We calculate formation energy and mean nearest-neighbour distance for 9 crystals that contain arsenic with PBEsol+D3, running GPAW, and list the results below. The column of mean atomic mass comes from the chemical formula alone.

| crystal | mean atomic mass (u) | formation energy (eV/atom) | mean nearest-neighbour distance (Å) |
|---|---|---|---|
| AlIn2Sb2As (I-4m2) | 95.8 | -0.12 | 2.65 |
| AlGaSbAs (R3m) | 73.3 | -0.23 | 2.50 |
| AlIn2AsP2 (Imm2) | 65.6 | -0.32 | 2.43 |
| Ga3As2P (I-4m2) | 65.0 | -0.33 | 2.41 |
| MgGeAs2 (P3m1) | 61.7 | -0.12 | 2.43 |
| AlGa2As2P (Imm2) | 57.9 | -0.38 | 2.39 |
| Ga6AsP5 (P3m1) | 54.0 | -0.36 | 2.37 |
| AlGaAsP (R3m) | 50.7 | -0.41 | 2.38 |
| AlBAsN (R3m) | 31.7 | -0.62 | 1.79 |

Among these crystals, AlIn2Sb2As shows the largest mean nearest-neighbour distance (2.65 Å), while AlBAsN shows the smallest (1.79 Å). The table shows the mean atomic mass mostly following the mean nearest-neighbour distance: larger mean nearest-neighbour distance, higher mean atomic mass. MgGeAs2 and Ga3As2P do not fit the tendency. With the larger mean nearest-neighbour distance (2.43 Å against 2.41 Å), MgGeAs2 still has the lower mean atomic mass (61.7 u against 65.0 u).